## A table of defect formation energy and outward shift of the neighbours for point defects in crystals that contain sulfur

We calculated the defect formation energy and outward shift of the neighbours of 10 point defects in crystals that contain sulfur using PBEsol as implemented in VASP. The table below collects the values.

| crystal | crystal structure | defect | defect formation energy (eV) | mean outward shift of neighbours (Å) |
|---|---|---|---|---|
| TaSnS2 | P6_3/mmc | Ta vacancy, cell of 31 atoms | 5.03 | -0.026 |
| Cu2ZnSnS4 | I-4 | Sn vacancy, cell of 31 atoms | 3.26 | -0.105 |
| Ba3SnS5 | I4/mcm | S vacancy (6-fold site), cell of 35 atoms | 1.14 | -0.485 |
| Ge6Te3SeS2 | P1 | S vacancy (site 1 of 2), cell of 23 atoms | 2.22 | -0.041 |
| Zn3Cd2S5 | R3m | S vacancy (site 1 of 5), cell of 29 atoms | 2.12 | -0.331 |
| CrCuS2 | R3m | S vacancy (6-fold site), cell of 27 atoms | 2.43 | -0.236 |
| Mg5ZnS6 | Cmmm | Mg vacancy (site 2 of 3), cell of 23 atoms | 5.30 | 0.039 |
| Mg4TeSeS2 | Cmmm | Se vacancy, cell of 31 atoms | 3.67 | -0.127 |
| ZrSnSe2S2 | Cm | S-on-Sn antisite, cell of 24 atoms | 2.13 | -0.130 |
| Cd3SeS2 | P3m1 | Cd vacancy (next to 3 S and 1 Se), cell of 23 atoms | 3.71 | -0.128 |

The largest outward shift of the neighbours belonged to the Mg vacancy in Mg5ZnS6 (0.039 Å), the smallest to the S vacancy in Ba3SnS5 (-0.485 Å). The outward shift of the neighbours and the defect formation energy tended to go up together in this table. One exception was the S vacancy in Ge6Te3SeS2 compared with the Cd vacancy in Cd3SeS2. Its outward shift of the neighbours was larger, at -0.041 Å versus -0.128 Å, but its defect formation energy, at 2.22 eV, was lower than the 3.71 eV of the Cd vacancy in Cd3SeS2.

Here the defects were neutral. Atoms added or removed were exchanged with the pure elements, and the energies reflect that.